## Calculated density and mean nearest-neighbour distance of crystals that contain copper

Below are 14 crystals that contain copper with their density and mean nearest-neighbour distance. Every value comes from an LDA calculation in SIESTA 5.4.2.

| crystal | density (g/cm³) | mean nearest-neighbour distance (Å) |
|---|---|---|
| KCuAs (P6_3/mmc) | 4.274 | 2.673 |
| CuAu3Sn4 (P2/m) | 11.192 | 2.704 |
| AlCuSb4Te8 (C2/m) | 6.780 | 2.873 |
| Cu2SbCl (P3m1) | 5.650 | 2.355 |
| Cu2Pt (cubic Laves) | 14.734 | 2.476 |
| CuO2 (Cmcm) | 6.046 | 1.933 |
| CuO (wurtzite) | 6.211 | 1.878 |
| Ti3Al2Cu (P2/m) | 4.947 | 2.677 |
| CuS (P4_2/mmc) | 4.648 | 2.254 |
| Al2Cu (Cmcm) | 4.715 | 2.641 |
| Y2CuAgO4 (P-6m2) | 5.620 | 1.995 |
| CuI (R3m) | 6.087 | 2.562 |
| Al2Cu (I4/mcm) | 4.613 | 2.489 |
| CuSn (P6/mmm) | 8.323 | 2.670 |

The density does not follow the mean nearest-neighbour distance in any clear way within this set. The largest mean nearest-neighbour distance belongs to AlCuSb4Te8 (2.873 Å), the smallest mean nearest-neighbour distance to CuO (1.878 Å). With LDA, calculated volumes usually fall a little below measured ones. The densities are correspondingly slightly high.